## Computed mean nearest-neighbour distance and surface energy for films with (100) faces that contain palladium

For 15 films with (100) faces that contain palladium, the mean nearest-neighbour distance and surface energy were calculated with SevenNet-l3i5 using SevenNet, and the results are collected below.

| crystal | crystal structure | film | mean nearest-neighbour distance (Å) | surface energy (J/m²) |
|---|---|---|---|---|
| NiPdSi2(100) | Pmn2_1 | 8.5 Å | 2.317 | 1.4 |
| Pd4S(100) | P-42_1c | 5.1 Å | 2.342 | 0.7 |
| Co3Pd(100) | Imm2 | 5.1 Å | 2.353 | 2.2 |
| NiPdSiGe(100) | Pmn2_1 | 5.2 Å | 2.358 | 1.2 |
| CoPdGe2(100) | P2_1 | 14.3 Å | 2.377 | 0.8 |
| NiPdGe2(100) | Pmn2_1 | 5.3 Å | 2.410 | 1.0 |
| PdPtSiGe(100) | Pmn2_1 | 7.2 Å | 2.432 | 1.0 |
| Pd2SiGe(100) | Pmn2_1 | 6.9 Å | 2.446 | 0.9 |
| Pd2TeSe3(100) | P2_1 | 12.1 Å | 2.469 | 0.2 |
| PdIrGe(100) | P4/nmm | 3.8 Å | 2.477 | 1.3 |
| Ni3Pd(100) | Pmmn | 6.3 Å | 2.501 | 1.6 |
| GdPdRuSi2(100) | I-4m2 | 8.2 Å | 2.505 | 1.4 |
| BaPd2As2(100) | I4/mmm | 4.5 Å | 2.612 | 0.4 |
| TiPd(100) | Pmma | 11.5 Å | 2.682 | 1.4 |
| Ca2MgPdPt(100) | Imm2 | 8.7 Å | 2.724 | 0.7 |

Compared across the table, mean nearest-neighbour distance and surface energy follow no evident pattern. Co3Pd(100) has the highest surface energy (2.2 J/m²) and Pd2TeSe3(100) the lowest surface energy (0.2 J/m²). For Pd2TeSe3(100) and PdIrGe(100), the mean nearest-neighbour distance is almost the same, 2.469 Å and 2.477 Å, whereas the surface energy is clearly different, 0.2 J/m² and 1.3 J/m².